PBEsol calculations with Quantum ESPRESSO 7.5 were performed for 13 crystals of space group I-4m2, and the resulting Fermi velocity and density of states near the Fermi level are given in the table.

```
crystal	mean Fermi velocity (×10⁵ m/s)	DOS within 0.2 eV of the Fermi level (states/eV per atom)
FeCoPt2	3.113	0.87
NbAl2Ru	3.730	0.53
SiPb	12.058	0.46
InSb	11.992	0.41
NbAl2Ir	3.264	0.64
Fe2CoNi	2.997	0.82
SiSn	12.548	0.40
SiGe	13.201	0.36
HgTe	11.066	0.39
TaGe	5.927	0.56
NbAl2Ni	2.958	0.85
NiCu2Ag	5.770	0.48
CdTe	10.623	0.35
```

A broad inverse correlation between density of states near the Fermi level and Fermi velocity is observed, with a higher density of states near the Fermi level mostly going together with a lower Fermi velocity. One counterexample is found in SiPb, whose density of states near the Fermi level is higher than that of CdTe (0.46 states/eV per atom against 0.35 states/eV per atom) while its Fermi velocity is higher (12.058 ×10⁵ m/s against 10.623 ×10⁵ m/s). For the 3 crystals that contain nickel, the density of states near the Fermi level averages 0.72 states/eV per atom, against 0.50 states/eV per atom for all other entries. The density of states near the Fermi level increases monotonically in the series SiGe 0.36 states/eV per atom, SiSn 0.40 states/eV per atom, SiPb 0.46 states/eV per atom, which differs only in one element taken from successive periods of the same group.